Progress table: lattice parameter a and density of crystals of space group P3m1 that contain ruthenium

I have now computed lattice parameter a and density for 8 crystals of space group P3m1 that contain ruthenium with LDA, running SIESTA, and the results are collected in the following table. The mean atomic mass column is taken from the formulas and not from any of the runs.

| crystal | a (Å) | density (g/cm³) | mean atomic mass (u) |
|---|---|---|---|
| AgPtRu2 | 2.7140 | 14.69 | 126 |
| RhRu | 2.6656 | 12.78 | 102 |
| CuAgRu | 2.6627 | 11.15 | 91 |
| Co2RhRu | 2.5973 | 11.35 | 80 |
| CoNiRu2 | 2.6113 | 11.26 | 80 |
| TaRuN2 | 3.2251 | 10.66 | 78 |
| Ni2Ru5Si2Ge2 | 4.0548 | 9.46 | 75 |
| NiCuRu | 2.5571 | 10.65 | 74 |

Ni2Ru5Si2Ge2 comes out with the largest lattice parameter a in the table, 4.0548 Å, while the smallest lattice parameter a, 2.5571 Å, belongs to NiCuRu. In this table, the lattice parameter a and the mean atomic mass show no clear connection. The lattice parameter a of AgPtRu2, 2.7140 Å, is close to that of CuAgRu, 2.6627 Å. The mean atomic mass is not, since I get 126 u and 91 u.

I expect the volumes to be slightly too small, as is usual for LDA, and the densities correspondingly slightly too high.